# Calculated density, formation energy and mean nearest-neighbour distance of crystals of space group R-3m that contain germanium

Given below are density, formation energy and mean nearest-neighbour distance of 13 crystals of space group R-3m that contain germanium, as calculated with PBEsol using SIESTA 5.4.2.

```
crystal,density (g/cm³),formation energy (eV/atom),mean nearest-neighbour distance (Å)
Sc2GeS,4.31,-1.49,2.648
CaGe2,4.41,-0.55,2.705
Ge7Se5S2,5.32,-0.29,2.772
Sc2GeSe,4.95,-1.35,2.705
MgGeN2,5.34,-0.64,2.099
Sc2GeTe,5.32,-1.09,2.772
GeSb2Te4,6.65,-0.01,3.011
GeBi2Te4,7.67,-0.04,3.038
Ge2SeS,5.09,-0.32,2.733
CaLi4CdGe2,3.94,-0.37,2.707
Mg3ZnGe2O8,4.73,-2.29,1.885
Ge5Se3S2,5.21,-0.31,2.749
TiGe,6.27,-0.36,2.735
```

The largest mean nearest-neighbour distance is found for GeBi2Te4 (3.038 Å), the smallest for Mg3ZnGe2O8 (1.885 Å). A higher formation energy mostly goes with a larger mean nearest-neighbour distance here. The trend is not followed by Ge2SeS and Sc2GeTe. The formation energy of Ge2SeS is higher (−0.32 eV/atom, against −1.09 eV/atom for Sc2GeTe), while the mean nearest-neighbour distance of Ge2SeS, at 2.733 Å, is smaller than the 2.772 Å of Sc2GeTe. Down one group of the periodic table, with all else fixed, the mean nearest-neighbour distance increases steadily: Sc2GeS 2.648 Å, Sc2GeSe 2.705 Å, Sc2GeTe 2.772 Å.